### Table of minimum direct gaps for crystals of space group P2/c

We calculated the minimum direct gaps of 10 crystals of space group P2/c with mBJ, using VASP. The table collects the results. The geometries come from an earlier relaxation with PBEsol, not from the method used for the values. Mean atomic mass comes straight from the formula, not from the calculations.

```
crystal  minimum direct gap (eV)  mean atomic mass (u)
ZrTiO4                      3.83                  33.8
HfTiO4                      4.02                  48.4
YNbO4                       4.43                  41.0
MgWO4                       4.57                  45.4
ZrGeO4                      4.85                  38.0
TaAlO4                      5.18                  45.3
TaInO4                      5.41                  60.0
HfGeO4                      5.52                  52.5
YTaO4                       5.57                  55.6
LuTaO4                      5.57                  70.0
```

Split the table: 4 crystals contain tantalum. Their mean minimum direct gap is 5.43 eV, against 4.54 eV for the rest. Crystals with a higher mean atomic mass mostly have a larger minimum direct gap too. HfTiO4 and ZrGeO4 go against this. HfTiO4 has the higher mean atomic mass, 48.4 u to 38.0 u, while its minimum direct gap of 4.02 eV is smaller than the 4.85 eV of ZrGeO4.